For 6 films that contain sulfur, the electron affinity, ionisation energy and band gap were calculated with r2SCAN+D4, using the unnamed plane-wave code, and are collected in the table that follows. Before these calculations, the structures were relaxed with a different method, r2SCAN.

```json
[
  {"crystal": "MgZn4S5(100)", "crystal structure": "Imm2", "film": "3.8 Å", "electron affinity (eV)": 3.0, "ionisation energy (eV)": 6.464, "band gap (eV)": 3.5},
  {"crystal": "Zn2BeSe2S(11-20)", "crystal structure": "P3m1", "film": "3.8 Å", "electron affinity (eV)": 2.8, "ionisation energy (eV)": 6.435, "band gap (eV)": 3.6},
  {"crystal": "Be4CdSe2S3(11-20)", "crystal structure": "R3m", "film": "5.4 Å", "electron affinity (eV)": 3.5, "ionisation energy (eV)": 6.379, "band gap (eV)": 2.9},
  {"crystal": "ZnCd2S3(100)", "crystal structure": "C2", "film": "18.0 Å", "electron affinity (eV)": 4.2, "ionisation energy (eV)": 6.284, "band gap (eV)": 2.0},
  {"crystal": "MgS2(11-20)", "crystal structure": "R-3m", "film": "4.0 Å", "electron affinity (eV)": 3.8, "ionisation energy (eV)": 5.913, "band gap (eV)": 2.1},
  {"crystal": "Cd3SeS2(11-20)", "crystal structure": "P-3m1", "film": "7.7 Å", "electron affinity (eV)": 4.7, "ionisation energy (eV)": 5.351, "band gap (eV)": 0.6}
]
```

Ordering the table by electron affinity gives precisely the reverse of the sequence obtained by ordering it by band gap. The band gap is largest for Zn2BeSe2S(11-20), which reaches 3.6 eV, and smallest for Cd3SeS2(11-20), which has 0.6 eV. The 3 crystals that contain cadmium have a mean band gap of 1.8 eV, the others one of 3.1 eV.